## Computed values of elastic constant C11, refractive index, static permittivity and density: crystals of space group Fm-3m that contain oxygen

Calculations with PBEsol in the unnamed plane-wave code gave the elastic constant C11, refractive index, static permittivity and density shown here for 8 crystals of space group Fm-3m that contain oxygen.

\begin{tabular}{lrrrr}
\hline
crystal & C11 (GPa) & long-wavelength refractive index & static relative permittivity & density (g/cm³) \\
\hline
Ba2TaAlO6 & 275.05 & 2.169 & 23.65 & 7.7 \\
Ba2TiPbO6 & 267.73 & 2.469 & 49.61 & 7.5 \\
Ba2ZrPbO6 & 264.42 & 2.284 & 50.54 & 7.4 \\
Sr2HfGeO6 & 333.09 & 2.091 & 30.60 & 7.1 \\
Sr2HfSiO6 & 351.85 & 2.070 & 22.90 & 6.9 \\
K2TaSbO6 & 401.96 & 2.142 & 20.29 & 6.3 \\
Sr2ZrPdO6 & 360.45 & 2.504 & 32.96 & 6.1 \\
Ca2SiGeO6 & 359.75 & 2.015 & 29.79 & 4.7 \\
\hline
\end{tabular}

The highest elastic constant C11 in the table belongs to K2TaSbO6 (401.96 GPa), the lowest elastic constant C11 to Ba2ZrPbO6 (264.42 GPa). The table shows a tendency for the elastic constant C11 to be lower in crystals whose density is higher. The tendency does not hold in every case. Compare Ba2TaAlO6 and Ba2ZrPbO6: the former has the higher density (7.7 g/cm³ against 7.4 g/cm³), but its elastic constant C11 is higher (275.05 GPa against 264.42 GPa). Averaged over the 3 crystals that contain barium, the elastic constant C11 is 269.07 GPa. Over the others it is 361.42 GPa.